### Crystals that contain silver: densities of states near the Fermi level

Below are densities of states near the Fermi level of 15 crystals that contain silver. We calculated them with GPAW at the r2SCAN level. The column for mean atomic mass comes from the formula alone.

| crystal | structure | mean atomic mass (u) | DOS within 0.2 eV of the Fermi level (states/eV per atom) |
|---|---|---|---|
| Ag2Se | Cmce | 98 | 0.035 |
| Cs2AgBiI6 | P4/mmm | 134 | 0.144 |
| InCuAgIr | Pmmm | 120 | 0.253 |
| Ag5Au4 | I4/mmm | 147 | 0.259 |
| AlAgAu | R3m | 111 | 0.264 |
| Ag5Hg4 | I4/mmm | 149 | 0.273 |
| Cu3Ag | C2/m | 75 | 0.280 |
| Ag4Bi | Ccce | 128 | 0.301 |
| Ag2PdSn | Pm | 110 | 0.349 |
| Ag3SCl2 | Immm | 71 | 0.361 |
| In2Ag2Au3Sn3 | Pm | 139 | 0.380 |
| InAgBi | Imm2 | 144 | 0.414 |
| Ag2BiSb | P-6m2 | 137 | 0.416 |
| Ni2Cu3AgSn2 | Pmm2 | 82 | 0.420 |
| TaAg3 | Cu3Au type | 126 | 1.726 |

Sorting by density of states near the Fermi level does not bring any clear order into the mean atomic mass. Whether each of these crystals can be made is an open question here. These calculations do not answer it. Some have never been made.